### Densities of states near the Fermi level for a set of crystals of space group I4/mmm

For this exercise I calculated the densities of states near the Fermi level of 11 crystals of space group I4/mmm with PBE, running SIESTA, and collected the results in the table below. All calculations start from structures relaxed with another method, PBEsol. Only the mean atomic mass is not a calculated result here. The formula determines it.

```
crystal,DOS within 0.2 eV of the Fermi level (states/eV per atom),mean atomic mass (u)
MoSi2,0.08,50.7
Fe3Pd2,0.72,76.1
TlNi2Se2,0.97,95.9
TaAl2Ni,0.83,73.4
TiAgGe,0.39,76.1
TaIn2Ni,1.37,117.3
LaRu2Si2,0.43,79.4
Co2NiSi6,0.24,38.3
ZrTi2N3,0.37,38.2
TaGa2Ni,1.15,94.8
LaCu2Si2,0.28,64.4
```

I see a tendency for mean atomic mass and density of states near the Fermi level to go up together, with some exceptions. There are exceptions, such as MoSi2 and ZrTi2N3: MoSi2 has the higher mean atomic mass (50.7 u against 38.2 u), yet its density of states near the Fermi level is lower (0.08 states/eV per atom against 0.37 states/eV per atom).

Take the series TaAl2Ni 0.83 states/eV per atom, TaGa2Ni 1.15 states/eV per atom, TaIn2Ni 1.37 states/eV per atom. One element goes down its group step by step, and each step raises the density of states near the Fermi level. If I take only the 3 crystals that contain tantalum, the mean density of states near the Fermi level is 1.12 states/eV per atom. Without them it is 0.43 states/eV per atom. The highest density of states near the Fermi level in the table belongs to TaIn2Ni (1.37 states/eV per atom), the lowest to MoSi2 (0.08 states/eV per atom).